Outward shift of the neighbours and defect formation energy for a set of point defects in crystals that contain mercury

This table holds calculated outward shift of the neighbours and defect formation energy for 10 point defects in crystals that contain mercury. The calculations used PET-OMat-S and were run in UPET 0.3.1.

\begin{tabular}{lrrrr}
\hline
crystal & crystal structure & defect & mean outward shift of neighbours (Å) & defect formation energy (eV) \\
\hline
Zn3HgS4 & P-4m2 & S-on-Hg antisite, +1.2\% biaxial strain in the (001) plane, cell of 32 atoms & -0.05 & 1.900 \\
HgCdSe2 & P3m1 & Se vacancy (next to 1 Cd and 3 Hg), cell of 35 atoms & -0.11 & 1.372 \\
Zn3Cd2HgTe6 & P3m1 & Te-on-Zn antisite (site 1 of 3), cell of 36 atoms & 0.32 & 2.249 \\
V6HgGe & Pm-3 & Hg-on-Ge antisite, cell of 32 atoms & 0.11 & 2.128 \\
ZnHg2S3 & P3m1 & Hg vacancy (site 1 of 2), cell of 23 atoms & -0.12 & 2.282 \\
MgZn2HgS4 & P3m1 & Hg vacancy, cell of 31 atoms & -0.15 & 2.185 \\
MgIn4HgS8 & F-43m & S vacancy (next to 3 In and 1 Mg), cell of 27 atoms & 0.05 & 2.474 \\
Mg6HgSn & P4/mmm & Hg vacancy, cell of 31 atoms & 0.01 & 1.361 \\
Cd3HgSe4 & R3m & Hg vacancy, cell of 31 atoms & -0.16 & 2.026 \\
LaTlHg2 & Heusler & La-on-Hg antisite, cell of 32 atoms & 0.13 & 0.962 \\
\hline
\end{tabular}

No clear link between the outward shift of the neighbours and the defect formation energy is seen here. Of the crystals listed, 4 contain sulfur. Their mean defect formation energy is 2.210 eV, against 1.683 eV for the others.

The defects are neutral. Their energies are for atoms exchanged with the pure elements.